This table contains mean nearest-neighbour distance, density and formation energy of 9 crystals that contain lanthanum. The values come from PBE calculations run in Quantum ESPRESSO.

```
crystal     structure  mean nearest-neighbour distance (Å)  density (g/cm³)  formation energy (eV/atom)
La2CdSi          Amm2                                 2.99              6.0                       −0.46
LaAlSi          P-6m2                                 2.74              4.7                       −0.67
La2AlPtSi2       Imm2                                 2.71              6.8                       −0.90
LaAl6           Pm-3m                                 2.69              2.2                        0.51
La2BiO2        I4/mmm                                 2.65              7.2                       −2.67
Ba2LaNi3O7       Pmmm                                 2.12              6.5                       −1.85
LaYCuO4          Aem2                                 2.10              6.3                       −2.56
La2AlRuO6      P4/mmm                                 2.08              7.0                       −2.62
La2Al3BiO9       Cmmm                                 2.06              7.2                       −2.84
```

The data show a tendency for density to decrease as formation energy increases: entries with a higher formation energy mostly have a lower density. Compared with LaYCuO4, La2AlPtSi2 has a higher formation energy (−0.90 eV/atom against −2.56 eV/atom) but a higher density (6.8 g/cm³ against 6.3 g/cm³), contrary to the tendency. Of the crystals listed, 5 contain oxygen. Their mean density is 6.8 g/cm³, against 4.9 g/cm³ for the others.